Calculated Young's modulus and longitudinal speed of sound of crystals that contain indium

For 8 crystals that contain indium, the Young's modulus and longitudinal speed of sound were calculated with VASP at the PBEsol level. The results are given in the table.

| crystal | structure | Young's modulus (GPa) | longitudinal speed of sound (km/s) |
|---|---|---|---|
| V2In | I4/mmm | 226.0 | 5.899 |
| InB2AsP2 | P3m1 | 109.2 | 5.665 |
| InCuO2 | R-3m | 100.6 | 5.370 |
| Ga5InSb3As3 | Cm | 80.7 | 4.236 |
| AlIn3As3P | Amm2 | 79.3 | 4.551 |
| Al2InSb3 | P3m1 | 66.0 | 4.205 |
| In5Sb3P2 | R3m | 58.4 | 3.827 |
| In3Pb | Cmmm | 18.4 | 2.509 |

The longitudinal speed of sound and the Young's modulus are found to rise together in most cases. A departure from this tendency is seen for AlIn3As3P and Ga5InSb3As3. Although the longitudinal speed of sound of AlIn3As3P (4.551 km/s) is higher than that of Ga5InSb3As3 (4.236 km/s), its Young's modulus is lower, at 79.3 GPa against 80.7 GPa. The extremes of the Young's modulus are given by V2In with 226.0 GPa at the upper end and by In3Pb with 18.4 GPa at the lower end.